Below are calculated values of the Poisson's ratio, maximum zone-centre phonon frequency without LO shift, elastic constant C44 and elastic constant C11 for 17 crystals that contain arsenic. The method is LDA, and the program is CP2K 2026.2.

| crystal | structure | Poisson's ratio | max. phonon at Γ, no LO shift (cm⁻¹) | C44 (GPa) | C11 (GPa) |
|---|---|---|---|---|---|
| In2BiAs | I-42d | 0.3042 | 215.2 | 29.2 | 67.9 |
| Ca2AsCl | P3m1 | 0.3767 | 263.8 | 3.3 | 68.3 |
| AsTeI | P3m1 | 0.2453 | 221.6 | 13.8 | 75.4 |
| InAs | zinc blende | 0.2988 | 217.3 | 37.0 | 83.3 |
| CdGeAs2 | I-42d | 0.2915 | 263.6 | 41.6 | 96.1 |
| SbAsTe2Se | R3m | 0.2367 | 201.7 | 27.9 | 101.4 |
| InSbAsN | P3m1 | 0.3651 | 462.5 | 25.3 | 106.7 |
| Al4Sb3As | P3m1 | 0.2656 | 360.2 | 26.6 | 107.8 |
| Al4Sb3As | R3m | 0.2600 | 367.5 | 30.2 | 110.2 |
| AlIn2As3 | P3m1 | 0.2849 | 356.4 | 28.1 | 112.4 |
| Al2SbAs | R3m | 0.2595 | 363.1 | 32.2 | 117.4 |
| AlGaSbAs | R3m | 0.2518 | 330.4 | 33.2 | 122.4 |
| Al4SbAs3 | P3m1 | 0.2646 | 382.0 | 30.8 | 124.5 |
| Al3GaSbAs3 | R3m | 0.2554 | 378.6 | 34.6 | 127.5 |
| AlIn2AsP2 | I-4m2 | 0.2897 | 402.1 | 45.5 | 128.7 |
| Ga7AsP6 | R3m | 0.2408 | 392.6 | 48.7 | 169.7 |
| AlBAs2 | R3m | 0.2193 | 643.6 | 55.8 | 174.5 |

The table shows a link between the two properties. A higher maximum zone-centre phonon frequency without LO shift mostly comes with a higher elastic constant C11. InSbAsN and AlGaSbAs go against this tendency. The maximum zone-centre phonon frequency without LO shift of InSbAsN is higher, 462.5 cm⁻¹ against 330.4 cm⁻¹. Yet its elastic constant C11 is lower, 106.7 GPa against 122.4 GPa. Ca2AsCl is another exception. Its maximum zone-centre phonon frequency without LO shift is higher than that of SbAsTe2Se, at 263.8 cm⁻¹ against 201.7 cm⁻¹. Yet its elastic constant C11 is lower, at 68.3 GPa against 101.4 GPa. The maximum zone-centre phonon frequency without LO shift is highest for AlBAs2, with 643.6 cm⁻¹. It is lowest for SbAsTe2Se, with 201.7 cm⁻¹.

Some of these crystals exist only on paper. Calculations like these do not show whether they can be made.